The table lists 13 films with (110) faces together with their mean nearest-neighbour distance and surface energy, as calculated with r2SCAN+D3(BJ)-ATM in the unnamed code.

| crystal | crystal structure | film | mean nearest-neighbour distance (Å) | surface energy (J/m²) |
|---|---|---|---|---|
| Cs2PtBr6(110) | Fm-3m | 11.3 Å | 2.760 | 0.2 |
| Mo(110) | bcc | 15.5 Å | 2.677 | 3.3 |
| K2O(110) | antifluorite | 11.2 Å | 2.672 | 0.5 |
| Sc5As4Se(110) | I4/m | 12.1 Å | 2.614 | 1.4 |
| ScInN2(110) | P4/mmm | 6.9 Å | 2.235 | 1.3 |
| ZrTiC2(110) | P4/mmm | 6.8 Å | 2.196 | 1.9 |
| Mg3Zn2O5(110) | I4/mmm | 6.4 Å | 2.094 | 1.2 |
| MoO2(110) | fluorite | 8.7 Å | 2.062 | 2.0 |
| SnO2(110) | Pbcn | 11.0 Å | 2.013 | 1.6 |
| GeO2(110) | rutile | 12.5 Å | 1.837 | 1.3 |
| VO2(110) | P4_2/mnm | 6.4 Å | 1.803 | 0.5 |
| ThSiO4(110) | I4_1/amd | 10.1 Å | 1.752 | 1.4 |
| HfSiO4(110) | I4_1/amd | 7.0 Å | 1.714 | 1.7 |

Knowing the mean nearest-neighbour distance of a crystal in this table tells us little about its surface energy. Mo(110) and K2O(110) have almost the same mean nearest-neighbour distance (2.677 Å and 2.672 Å), but their surface energy differs clearly, 3.3 J/m² against 0.5 J/m². Of the crystals in the table, Cs2PtBr6(110) has the largest mean nearest-neighbour distance, at 2.760 Å, and HfSiO4(110) the smallest, at 1.714 Å.